**Computed mean nearest-neighbour distance, ionisation energy and minimum direct gap of films with (11-20) faces**

Using VASP 6.6.1 with PBEsol, we computed the mean nearest-neighbour distance, ionisation energy and minimum direct gap of 13 films with (11-20) faces. The results are listed in the table.

| crystal | crystal structure | film | mean nearest-neighbour distance (Å) | ionisation energy (eV) | minimum direct gap (eV) |
|---|---|---|---|---|---|
| KNaPtC2(11-20) | – | 10 Å, Na at the surface | 1.97 | 3.27 | 0.27 |
| ZnGeN2(11-20) | R3m | 8.0 Å | 1.85 | 5.49 | 0.45 |
| LaZnAgAs2(11-20) | P3m1 | 8.6 Å | 2.60 | 3.95 | 0.72 |
| CdSiTeC(11-20) | R3m | 7.8 Å | 2.07 | 5.10 | 0.76 |
| Rb4PdPtC4(11-20) | P-3m1 | 8.0 Å | 2.08 | 2.59 | 0.77 |
| ZnHgTeSe(11-20) | P3m1 | 10.8 Å | 2.51 | 5.31 | 0.82 |
| CdPbTe2(11-20) | R-3m | 4.4 Å | 2.83 | 4.93 | 1.38 |
| HgCdTe2(11-20) | P3m1 | 6.9 Å | 2.77 | 5.30 | 1.43 |
| GeS(11-20) | R3m | 3.8 Å | 2.44 | 4.95 | 1.56 |
| AlGa2As2P(11-20) | P3m1 | 4.0 Å | 2.35 | 5.48 | 1.85 |
| ZnHgS2(11-20) | P3m1 | 3.9 Å | 2.30 | 6.08 | 2.22 |
| Li2IBr(11-20) | – | 8 Å, I at the surface | 2.54 | 6.79 | 4.54 |
| CsClO3(11-20) | R3m | 6.3 Å | 1.81 | 6.42 | 5.46 |

The largest mean nearest-neighbour distance in the table was found for CdPbTe2(11-20), at 2.83 Å, while the smallest mean nearest-neighbour distance was that of CsClO3(11-20), at 1.81 Å. The mean nearest-neighbour distance and the ionisation energy did not appear to be related in any clear way. CdSiTeC(11-20) and Rb4PdPtC4(11-20) had almost the same mean nearest-neighbour distance (2.07 Å and 2.08 Å), but their ionisation energy differed clearly, at 5.10 eV and 2.59 eV.